Band gap, bulk modulus and shear modulus of crystals of two elements

This table covers 6 crystals of two elements and gives band gap, bulk modulus and shear modulus for each. The values come from vdW-DF3-opt2 calculations run in Quantum ESPRESSO.

```
crystal             band gap (eV)  bulk modulus (GPa)  shear modulus (GPa)
ZnO (rock salt)             0.809              180.21                67.75
CdSe (zinc blende)          0.335               48.57                13.99
Si5Sn (I-4m2)               0.280               77.85                50.47
HgSe (zinc blende)          0.000               46.87                11.94
MgB2 (P6/mmm)               0.000              149.61               123.58
CuO (rock salt)             0.000              197.67                36.80
```

No clear link between shear modulus and band gap appears here.